## Calculated density and volume per atom for crystals that contain nitrogen

We ran PET-MAD-S 1.6+D3(BJ) calculations in UPET on 14 crystals that contain nitrogen, and what you see in the table are the resulting density and volume per atom. Unlike the other values, the mean atomic mass doesn't come from a calculation. The formula fixes it.

```
crystal,structure,density (g/cm³),mean atomic mass (u),volume per atom (Å³)
CN,Pnnm,3.5,13.0,6.136
ScB5N6,R32,2.6,15.3,9.665
TiSi5N8,I-4,3.6,21.5,9.968
ScAl3N4,P-43m,3.3,22.7,11.293
Al3InB2N6,P1,4.5,25.1,9.213
Al5Ga3N8,Cm,4.4,28.5,10.679
Si3Ge3N8,Pm,4.4,29.6,11.225
Sc5GaN6,C2/m,4.8,31.5,10.866
Sc5Ga2InN8,P1,4.7,36.9,12.956
AlIn2N3,P3m1,6.0,49.8,13.665
YInN2,R-3m,7.2,57.9,13.359
CaZnIN,R3m,5.4,61.6,19.055
Ta3N5,Cmcm,10.0,76.6,12.665
AsPI4N2,Cm,3.9,80.2,34.325
```

So mean atomic mass and volume per atom tend to rise together, and a higher mean atomic mass generally means a larger volume per atom. Not every crystal fits, though. Ta3N5 has a mean atomic mass of 76.6 u against 49.8 u for AlIn2N3, but its volume per atom, at 12.665 Å³, is smaller than the 13.665 Å³ of AlIn2N3. The volume per atom spans from 6.136 Å³ for CN up to 34.325 Å³ for AsPI4N2.